The table below gives the maximum zone-centre phonon frequency without LO shift, elastic constant C13 and shear modulus of 11 crystals that contain molybdenum, calculated with PET-OMAD-S in UPET.

```
crystal    structure  max. phonon at Γ, no LO shift (cm⁻¹)  C13 (GPa)  shear modulus (GPa)
TaNbMo2       P4/mmm                                243.85      152.5                 54.9
GaMoAs          I4mm                                246.39       70.1                124.0
GaMoSi        P3_212                                348.09      104.9                113.9
Al10WMo         P312                                393.06       75.5                 96.4
HfMoSi          P3m1                                424.02      144.2                 38.2
HfW2Mo3N6      P-3m1                                611.23      223.7                198.3
WMo5N6         P-3m1                                631.31      238.3                202.1
MoB         I4_1/amd                                658.91      182.1                175.3
WMoC           I-4m2                                741.81      186.3                136.5
CaMoO4        I4_1/a                                862.46       49.3                 35.2
ReMoO6          P4mm                                956.46      100.4                110.0
```

The elastic constant C13 is highest for WMo5N6 and lowest for CaMoO4, at 238.3 GPa and 49.3 GPa. Crystals with a higher shear modulus tend, on the whole, to have a higher elastic constant C13 as well.

An exception can be seen in GaMoAs, whose shear modulus (124.0 GPa) is higher than that of TaNbMo2 (54.9 GPa), while its elastic constant C13 (70.1 GPa) is lower than that of TaNbMo2 (152.5 GPa). The 4 crystals that contain tungsten have a mean elastic constant C13 of 180.9 GPa, the others one of 114.8 GPa.